Young's modulus and effective electron mass of crystals that contain cadmium

Below are 9 crystals that contain cadmium. For each, Young's modulus and effective electron mass were calculated with PBE+D4, using CP2K 2026.2.

| crystal | structure | Young's modulus (GPa) | electron mass (mₑ) |
|---|---|---|---|
| Li2CdSiSe4 | I-4 | 39 | 0.26 |
| Cd2SeS | P-4m2 | 40 | 0.08 |
| CaCdBr4 | P2/m | 22 | 0.37 |
| CdS | zinc blende | 44 | 0.12 |
| CaCdCl4 | P2/m | 25 | 0.48 |
| CdSe | zinc blende | 38 | 0.05 |
| CdSe | wurtzite | 37 | 0.06 |
| Cd4SeS3 | P-43m | 41 | 0.10 |
| Cd4Se3S | P-43m | 38 | 0.07 |

No clear link between the Young's modulus and the effective electron mass appears here. The Young's modulus is highest for CdS (44 GPa) and lowest for CaCdBr4 (22 GPa).